Calculations with rVV10 in the unnamed plane-wave code gave the lattice parameter b and volume per atom shown here. The table contains 6 crystals of space group P2/c. The column with the mean atomic mass comes from the formula alone.

```
crystal,b (Å),volume per atom (Å³),mean atomic mass (u)
ZnWO4,5.812,11.40,52.2
FeClO,7.797,16.21,35.8
TeH8C13,6.248,11.31,13.3
H8SeC13,6.189,10.63,11.1
H8C13S,6.178,10.20,8.9
H8C13O,6.018,9.33,8.2
```

FeClO has the largest volume per atom, with 16.21 Å³. H8C13O has the smallest, with 9.33 Å³. Crystals with a higher mean atomic mass mostly have a larger volume per atom as well. This is a tendency, and exceptions occur. ZnWO4 and FeClO go against this tendency. ZnWO4 has the higher mean atomic mass of the two (52.2 u against 35.8 u). Yet its volume per atom is smaller (11.40 Å³ against 16.21 Å³).